For 7 crystals that contain chromium, the table gives the maximum atomic spin moment and density of states near the Fermi level. These are calculated values, obtained with WC in Quantum ESPRESSO. Structure relaxation had been done separately, with PBE. The mean atomic mass is not a result of the calculations. It follows directly from the formula.

\begin{tabular}{lrrr}
\hline
crystal & mean atomic mass (u) & max. spin moment of an atom (μB) & DOS within 0.2 eV of the Fermi level (states/eV per atom) \\
\hline
CrPb (NiAs type) & 130 & 3.4 & 0.80 \\
Cr2PI (Pmn2\_1) & 65 & 2.9 & 0.66 \\
CrAs (NiAs type) & 63 & 2.4 & 0.59 \\
CrSb (NiAs type) & 87 & 2.8 & 0.56 \\
Ta2CrN3 (Immm) & 76 & 2.3 & 0.55 \\
Nb2CrN3 (Immm) & 47 & 2.2 & 0.54 \\
ZrHf2Cr2N5 (I4/mmm) & 62 & 2.2 & 0.39 \\
\hline
\end{tabular}

The 3 crystals that contain nitrogen have a mean maximum atomic spin moment of 2.2 μB, and the others one of 2.9 μB. If you sort the crystals by maximum atomic spin moment, the density of states near the Fermi level mostly increases along with it, though a few crystals break the pattern. Compare CrSb and CrAs. The maximum atomic spin moment is larger for CrSb (2.8 μB against 2.4 μB), but the density of states near the Fermi level of CrSb is lower (0.56 states/eV per atom against 0.59 states/eV per atom), contrary to the trend.